Mean nearest-neighbour distance, band gap, density and maximum zone-centre phonon frequency without LO shift, computed for crystals of space group R-3m

Listed are 9 crystals of space group R-3m. For each, mean nearest-neighbour distance, band gap, density and maximum zone-centre phonon frequency without LO shift were calculated with rVV10, using the unnamed plane-wave code.

\begin{tabular}{lrrrr}
\hline
crystal & mean nearest-neighbour distance (Å) & band gap (eV) & density (g/cm³) & max. phonon at Γ, no LO shift (cm⁻¹) \\
\hline
Hg2SeS & 2.847 & 0.00 & 9.0 & 173.1 \\
Bi2Te2S & 3.070 & 0.15 & 7.1 & 183.2 \\
In2Te3 & 3.011 & 0.00 & 6.3 & 132.7 \\
Sc2PbTe4 & 2.997 & 0.58 & 5.9 & 223.5 \\
Sn3TeSe8 & 2.793 & 0.00 & 5.6 & 222.1 \\
Sc2SnTe4 & 2.987 & 0.41 & 5.4 & 224.7 \\
Sc2GeTe4 & 2.933 & 0.73 & 5.3 & 231.7 \\
ZrSe2 & 2.724 & 0.31 & 5.2 & 245.8 \\
ZrO2 & 2.136 & 3.76 & 4.9 & 543.4 \\
\hline
\end{tabular}

Band gap and maximum zone-centre phonon frequency without LO shift tend to rise together across the table. One exception: band gap is 0.58 eV for Sc2PbTe4 and 0.31 eV for ZrSe2, while maximum zone-centre phonon frequency without LO shift is 223.5 cm⁻¹ for Sc2PbTe4 and 245.8 cm⁻¹ for ZrSe2, so the maximum zone-centre phonon frequency without LO shift of Sc2PbTe4 is lower despite its larger band gap. Series with one element changing down a group: Sc2GeTe4 0.73 eV, Sc2SnTe4 0.41 eV, Sc2PbTe4 0.58 eV. Band gap is not monotonic.